Layer spacing, mean nearest-neighbour distance and effective electron mass across sheets that contain sulfur

Below are the layer spacing, mean nearest-neighbour distance and effective electron mass of 9 sheets that contain sulfur, all computed with PBE+D3(BJ) using VASP 6.6.1.

| crystal | form | layer spacing (Å) | mean nearest-neighbour distance (Å) | electron mass (mₑ) |
|---|---|---|---|---|
| ZrSeS | 5 layers | 5.8940 | 2.60 | 0.4 |
| In4Se3S | 2 layers | 8.2726 | 2.62 | 0.2 |
| ZrSnSe3S | 2 layers | 6.0823 | 2.62 | 0.6 |
| GaInS2 | 3 layers | 7.8923 | 2.44 | 0.2 |
| GaInSeS | 3 layers | 8.0081 | 2.51 | 0.2 |
| Bi2SeS2 | 2 layers | 9.3409 | 2.79 | 0.1 |
| Hf2TiS6 | 2 layers | 5.7147 | 2.47 | 0.5 |
| GeS2 | 2 layers | 5.4666 | 2.25 | 0.3 |
| Pd3P2S8 | 2 layers | 7.3175 | 2.11 | 2.4 |

On the whole, the effective electron mass is smaller where the layer spacing is larger. Compare Pd3P2S8 and GeS2: the layer spacing of Pd3P2S8 is larger (7.3175 Å against 5.4666 Å), but its effective electron mass is larger (2.4 mₑ against 0.3 mₑ).